We calculated the maximum shift of a host atom and outward shift of the neighbours of 18 oxygen vacancies with PBEsol, using VASP 6.6.1, and list them in the following table.

```
crystal,crystal structure,defect,max. shift of a host atom (Å),mean outward shift of neighbours (Å)
WO3,ReO3 type,"O vacancy, cell of 31 atoms",0.10,0.10
La2SeO2,C2/m,"O vacancy, +1% biaxial strain in the (10-10) plane, cell of 29 atoms",0.13,0.11
SrTiO3,cubic perovskite,"O vacancy, cell of 34 atoms",0.27,0.15
ScAl2GaO6,R3,"O vacancy (site 1 of 2), cell of 39 atoms",0.22,-0.05
KNbO3,Amm2,"O vacancy (5-fold site), cell of 29 atoms",0.15,0.08
ZnSiO3,R32,"O vacancy (2-fold site), cell of 39 atoms",0.28,0.13
InFe4AgO8,I-4m2,"O vacancy (next to 1 Ag and 3 Fe), cell of 27 atoms",0.68,-0.21
SiO2,P1,"O vacancy (site 6 of 8), cell of 23 atoms",0.31,-0.18
ZnCdSiO4,I2_12_12_1,"O vacancy (site 1 of 2), cell of 27 atoms",0.60,-0.08
CuPb2H4Cl2O4,P4mm,"O vacancy, cell of 25 atoms",1.10,-1.08
BaSr4O5,Immm,"O vacancy (site 3 of 3), cell of 29 atoms",0.10,0.09
Zn3BeO4,I-42m,"O vacancy, cell of 31 atoms",0.36,0.36
Ba3MgNb2O9,P-3m1,"O vacancy (next to 2 Nb), cell of 29 atoms",0.07,0.07
ZrHf3O8,Pmmm,"O vacancy (site 4 of 4), cell of 23 atoms",0.12,0.01
KTaO3,cubic perovskite,"O vacancy, cell of 34 atoms",0.13,0.13
K2CoSe2O6,R-3m,"O vacancy, cell of 32 atoms",0.27,-0.25
ZrTiPb2O6,Pmm2,"O vacancy (next to 1 Zr), cell of 29 atoms",0.65,0.32
ZrHfO4,P2_1/c,"O vacancy (next to 1 Hf and 2 Zr), cell of 35 atoms",0.10,0.00
```

The O vacancy in Ba3MgNb2O9 sits at the bottom of the maximum shift of a host atom range with 0.07 Å, and the O vacancy in CuPb2H4Cl2O4 at the top with 1.10 Å. The table shows no clear relation between maximum shift of a host atom and outward shift of the neighbours.